# C-axis Drude plasma energy, product of resistivity and mean free path and Young's modulus for crystals that contain platinum

For each of 10 crystals that contain platinum, the c-axis Drude plasma energy, product of resistivity and mean free path and Young's modulus were calculated using PBEsol as implemented in the unnamed plane-wave code, and the results are collected in the following table.

```
crystal,structure,c-axis Drude plasma energy (eV),resistivity × mean free path (×10⁻¹⁶ Ω m²),Young's modulus (GPa)
PtSnO2,R-3m,2.5,14.1,67.5
TiAgPt2,P-6m2,2.6,8.1,147.9
AlCuPt2,P3m1,3.5,11.9,205.9
TiAl2Pt,P4/mmm,4.0,21.2,165.2
LaGa3Pt,I4mm,4.1,14.9,101.8
SrGa3Pt,I4mm,4.8,12.2,84.5
Cu3AgPt2,P3m1,5.6,8.6,190.8
PtRu5,P-6m2,5.9,5.5,437.0
PtRu2,CdI2 type,6.1,4.7,439.5
PtRhIr2,I4/mmm,8.5,4.0,458.6
```

- The product of resistivity and mean free path and the Young's modulus are inversely correlated in this set: a larger product of resistivity and mean free path is mostly accompanied by a lower Young's modulus.
- TiAl2Pt and SrGa3Pt provide a counterexample. The product of resistivity and mean free path of TiAl2Pt is larger (21.2 ×10⁻¹⁶ Ω m² against 12.2 ×10⁻¹⁶ Ω m²), but the Young's modulus of TiAl2Pt is higher (165.2 GPa against 84.5 GPa).
- PtRhIr2 shows the highest Young's modulus of all entries, 458.6 GPa. At the other end of the range lies PtSnO2, with 67.5 GPa.